## A table of formation energy and band gap for crystals of space group I4_1/amd that contain oxygen

Below are the formation energy and band gap of 15 crystals of space group I4_1/amd that contain oxygen. They were calculated with CP2K, using PBE. The mean atomic mass is not a calculated result. It follows directly from the formula.

\begin{tabular}{lrrr}
\hline
crystal & formation energy (eV/atom) & band gap (eV) & mean atomic mass (u) \\
\hline
RhO2 & -0.561 & 0.0 & 44.97 \\
CaWO4 & -2.675 & 4.5 & 47.99 \\
HfTiO4 & -3.227 & 3.4 & 48.39 \\
NaLaO2 & -2.623 & 3.1 & 48.47 \\
LuNbO4 & -3.040 & 4.0 & 55.31 \\
Mn2AlO4 & -2.075 & 0.0 & 28.69 \\
BiNO4 & -0.172 & 2.3 & 47.83 \\
PdO2 & -0.152 & 0.0 & 46.14 \\
YVO4 & -3.031 & 2.8 & 33.97 \\
TcO2 & -1.162 & 0.0 & 43.00 \\
Cr2AlO4 & -2.149 & 0.0 & 27.85 \\
LaPO4 & -2.913 & 5.4 & 38.98 \\
VPbO4 & -1.668 & 0.0 & 53.69 \\
ZrO2 & -3.417 & 3.9 & 41.07 \\
LaNO4 & -1.322 & 3.4 & 36.15 \\
\hline
\end{tabular}

In this table, 3 crystals contain lanthanum. Their mean band gap is 4.0 eV. The remaining crystals average 1.7 eV. Now compare formation energy and band gap. Crystals with a higher formation energy mostly have a smaller band gap. This is a tendency, not a strict rule. Here is a case that breaks the rule. CaWO4 has a formation energy of −2.675 eV/atom, HfTiO4 one of −3.227 eV/atom. So the formation energy is higher for CaWO4. Its band gap is 4.5 eV, though, and that is larger than 3.4 eV for HfTiO4. With PBE, calculated band gaps usually come out below the measured ones.